We calculated the density and volume per atom of 11 elemental crystals with PW91, running VASP, and the values are set out in the table below. As a rule, PW91 yields slightly too large volumes and hence slightly too low densities.

```
crystal        density (g/cm³)  volume per atom (Å³)
Au (fcc)                  18.1                  18.1
Ag (fcc)                  10.1                  17.8
Ni (fcc)                   8.9                  10.9
Cd (bcc)                   7.9                  23.5
In (bcc)                   6.9                  27.8
Zr (bcc)                   6.7                  22.7
As (Pm-3m)                 6.1                  20.4
Ge (diamond)               5.1                  23.8
Ge (P6_3/mmc)              5.0                  23.9
C (P6_3/mmc)               3.5                   5.7
Mg (bcc)                   1.8                  22.7
```

Between the density and the volume per atom, no clear relation could be made out for these crystals. Density equals mean atomic mass over volume per atom. When the mass was taken in u and the volume in Å³, a factor of 1.6605 converted the result to g/cm³. The values of the density spanned the range between Mg, with 1.8 g/cm³, and Au, with 18.1 g/cm³.